Calculated densities of states near the Fermi level of crystals that contain copper

Set: 9 crystals that contain copper. Quantities: densities of states near the Fermi level. Source: PBE calculations in FLEUR MaX-R8.1. The column of mean atomic mass needs no calculation. The formula fixes it.

| crystal | structure | mean atomic mass (u) | DOS within 0.2 eV of the Fermi level (states/eV per atom) |
|---|---|---|---|
| CuPdSn8 | C222 | 112 | 0.42 |
| In4CuAg | I422 | 105 | 0.41 |
| In4CuPd | I422 | 105 | 0.42 |
| Cu5Pt2 | R-3m | 101 | 0.38 |
| Cu6SnSb | Pmm2 | 78 | 0.22 |
| InCu4Ge | P-6m2 | 74 | 0.31 |
| Y3ScCu4 | Im-3m | 71 | 0.66 |
| Zn5NiCu4 | P4/mmm | 64 | 0.34 |
| CuO | P4_2/mmc | 40 | 0.56 |

The mean atomic mass gives no useful guide to the density of states near the Fermi level for these crystals. Top of the range in density of states near the Fermi level: Y3ScCu4, 0.66 states/eV per atom. Bottom: Cu6SnSb, 0.22 states/eV per atom.